# Results for crystals of space group P4/mmm that contain platinum: volume per atom and degree of spin polarisation near the Fermi level

The table gives volume per atom and degree of spin polarisation near the Fermi level of 11 crystals of space group P4/mmm that contain platinum. These are calculated values, obtained with PBEsol in VASP.

| crystal | volume per atom (Å³) | degree of spin polarisation (%) |
|---|---|---|
| Fe2Ni5Pt | 11.284 | 60 |
| Fe2Ni3Pt | 11.591 | 53 |
| Co6PdPt | 11.643 | 72 |
| Mn5Co4Pt | 11.787 | 74 |
| NbCo2Pt | 12.847 | 34 |
| Mn2CoPt | 12.862 | 63 |
| Mn2NiPt | 13.069 | 14 |
| MnFePt2 | 13.585 | 14 |
| FePt2Mo | 14.154 | 27 |
| Ag2PtIr | 15.499 | 3 |
| GdPtSn2 | 21.462 | 18 |

- Sorting by degree of spin polarisation near the Fermi level roughly reverses the order by volume per atom. A higher degree of spin polarisation near the Fermi level mostly means a smaller volume per atom.
- Compare Mn5Co4Pt and Fe2Ni5Pt. Degree of spin polarisation near the Fermi level: 74 % and 60 %. Volume per atom: 11.787 Å³ and 11.284 Å³. So Mn5Co4Pt has the higher degree of spin polarisation near the Fermi level but the larger volume per atom.
- The same kind of exception occurs for Mn2CoPt and Fe2Ni3Pt. Mn2CoPt has the higher degree of spin polarisation near the Fermi level, 63 % compared with 53 %. Its volume per atom, however, is larger, 12.862 Å³ compared with 11.591 Å³.
- For crystals that contain cobalt (4 of them), the average degree of spin polarisation near the Fermi level is 61 %. For the others it is 27 %.
- Mn5Co4Pt has the highest degree of spin polarisation near the Fermi level in the table, at 74 %. Ag2PtIr has the lowest, at 3 %.